The table lists the work function, density of states near the Fermi level and surface energy of 12 films that contain indium, calculated with r2SCAN in GPAW.

| crystal | crystal structure | film | work function (eV) | DOS within 0.2 eV of the Fermi level (states/eV per atom) | surface energy (J/m²) |
|---|---|---|---|---|---|
| Ta4InTe4Se4(001) | F-43m | 16.5 Å | 4.859 | 0.42 | 0.18 |
| Al2GaInTe3Se(010) | Immm | 8.8 Å | 4.378 | 0.39 | 0.29 |
| GaInTe2(11-20) | R-3m | 6.4 Å | 4.471 | 0.24 | 0.32 |
| LiIn(110) | CsCl type | 18.9 Å | 3.568 | 0.31 | 0.39 |
| InAgSn(11-20) | P3m1 | 6.9 Å | 4.123 | 0.31 | 0.41 |
| In2AsP(11-20) | R-3m | 3.9 Å | 4.683 | 0.21 | 0.49 |
| InAgSe2(11-20) | R-3m | 5.9 Å | 4.680 | 0.26 | 0.64 |
| In2Pd(010) | I4/mmm | 3.7 Å | 3.812 | 0.49 | 0.71 |
| In2Ni3Bi2(001) | C2/m | 10.2 Å | 4.291 | 0.59 | 0.77 |
| In3AsP2(100) | I4/mmm | 5.9 Å | 4.755 | 0.71 | 0.79 |
| InN(001) | rock salt | 14.0 Å | 4.287 | 0.11 | 1.01 |
| ScInAu2(110) | Heusler | 9.5 Å | 4.239 | 0.55 | 1.06 |

In this set, the density of states near the Fermi level is highest for In3AsP2(100) (0.71 states/eV per atom) and lowest for InN(001) (0.11 states/eV per atom). In this table, surface energy and density of states near the Fermi level show no clear relation.